For 14 crystals that contain thorium, the mean nearest-neighbour distance, density and formation energy given in the table were obtained from r2SCAN calculations performed with the unnamed plane-wave code.

```
crystal,structure,mean nearest-neighbour distance (Å),density (g/cm³),formation energy (eV/atom)
ThGa12,Fm-3m,2.458,6.205,0.03
ThP2,Pnma,2.752,7.380,-1.24
Th3ScAs4,Pm-3m,2.967,8.274,-1.55
Th4As3PTe4,I-42m,3.087,8.552,-1.36
ThAs2,P4/nmm,2.959,8.721,-1.22
ThAlRh,P-62m,2.801,9.759,-0.95
ThAl2Pt,Cmcm,2.792,9.885,-0.89
ThNi2Ge2,P4/nmm,2.541,9.908,-0.74
ThCo2Ge2,P4/nmm,2.531,10.030,-0.53
ThPd2Ge2,I4/mmm,2.652,10.356,-0.85
ThAu2Ge2,P4/nmm,2.702,12.431,-0.48
Th3HfPd12,P-3m1,2.873,12.555,-0.93
ThHfPd6,P6_3/mmc,2.825,12.697,-0.89
ThAlPt2,Cmcm,2.696,13.249,-1.12
```

Across the table, the formation energy generally runs opposite to the mean nearest-neighbour distance: where the mean nearest-neighbour distance is larger, the formation energy is usually lower. This trend does not hold for every pair, however. Of Th3HfPd12 and ThP2, Th3HfPd12 has the larger mean nearest-neighbour distance (2.873 Å against 2.752 Å), yet its formation energy (-0.93 eV/atom) is higher than that of ThP2 (-1.24 eV/atom). Another case of this kind is ThHfPd6, whose mean nearest-neighbour distance of 2.825 Å exceeds the 2.696 Å of ThAlPt2, yet whose formation energy of -0.89 eV/atom is higher than the corresponding -1.12 eV/atom.